Each row of the table is one of 13 crystals of three elements. The volume per atom and density are given for each. The calculations used HSE06 and were run in the unnamed code.

| crystal | structure | volume per atom (Å³) | density (g/cm³) |
|---|---|---|---|
| Hf3AlN | Cmcm | 16.7 | 11.47 |
| AlCu2W | P4/mmm | 13.2 | 10.63 |
| Cd3HgO4 | Pm-3m | 13.4 | 9.35 |
| Ti2AlRu3 | P4/mmm | 13.9 | 8.50 |
| VMoGe4 | Cmmm | 14.6 | 8.30 |
| CdPb3Se4 | Pm-3m | 27.9 | 7.82 |
| PbTiO3 | P4mm | 13.6 | 7.41 |
| Zr4CN3 | Cmmm | 12.1 | 7.17 |
| Ga3AlN4 | Amm2 | 11.6 | 5.22 |
| TiZnO3 | R-3 | 10.3 | 5.19 |
| LaSiO | R-3m | 20.0 | 5.05 |
| WMoSe6 | P4/n | 31.1 | 5.03 |
| SrMg2As2 | P-3m1 | 25.0 | 3.79 |

In this set, WMoSe6 has the largest volume per atom: 31.1 Å³. TiZnO3 lies at the other end, with 10.3 Å³. Look at the density and volume per atom columns side by side. No clear trend appears in this set. Density is the mean atomic mass divided by the volume per atom. With mass in u and volume in Å³, multiply by 1.6605 to get g/cm³. The mean volume per atom is 12.6 Å³ for the 3 crystals that contain titanium. It is 18.6 Å³ for the others in the table. Compare LaSiO and WMoSe6. Their density is nearly the same: 5.05 g/cm³ and 5.03 g/cm³. Their volume per atom is clearly not: 20.0 Å³ and 31.1 Å³.